### Crystals that contain arsenic and their elastic constant C33 and Young's modulus

We have now calculated the elastic constant C33 and Young's modulus for 13 crystals that contain arsenic, using PBEsol in the unnamed plane-wave code, and the results are collected in the table. We did not calculate the mean atomic mass. It is simply worked out from the formula.

| crystal | structure | C33 (GPa) | mean atomic mass (u) | Young's modulus (GPa) |
|---|---|---|---|---|
| GaIn5As6 | P31m | 114 | 91.11 | 70.7 |
| Al2InBiAs2 | P3m1 | 95 | 87.93 | 49.8 |
| CdAs2 | I4_122 | 91 | 87.42 | 53.0 |
| BaSrAsCl | P4/mmm | 102 | 83.83 | 54.4 |
| Ca2In3As3 | P4mm | 61 | 81.17 | 54.7 |
| Ca3Ag3SbAs2 | P-62m | 121 | 79.49 | 98.9 |
| In6AsP5 | P3m1 | 121 | 76.56 | 81.0 |
| AlGaInAs3 | P3m1 | 130 | 72.72 | 89.0 |
| Mo2AsN | P-6m2 | 528 | 70.21 | 353.0 |
| AlIn2AsP2 | P3m1 | 131 | 65.58 | 87.0 |
| Ga3AsPN | P3m1 | 197 | 54.85 | 114.4 |
| Al5As2P3 | I-4m2 | 119 | 37.77 | 109.9 |
| LiMgAs | P4/nmm | 100 | 35.39 | 93.5 |

As a rough rule here, the higher the mean atomic mass, the lower the Young's modulus. Mo2AsN and LiMgAs go against this. The mean atomic mass of Mo2AsN is higher (70.21 u versus 35.39 u), but its Young's modulus, 353.0 GPa, is higher than the 93.5 GPa of LiMgAs. The Young's modulus ranges from 49.8 GPa for Al2InBiAs2 up to 353.0 GPa for Mo2AsN. Whether all of these crystals can be made is not something these calculations tell us, and some are known only on paper.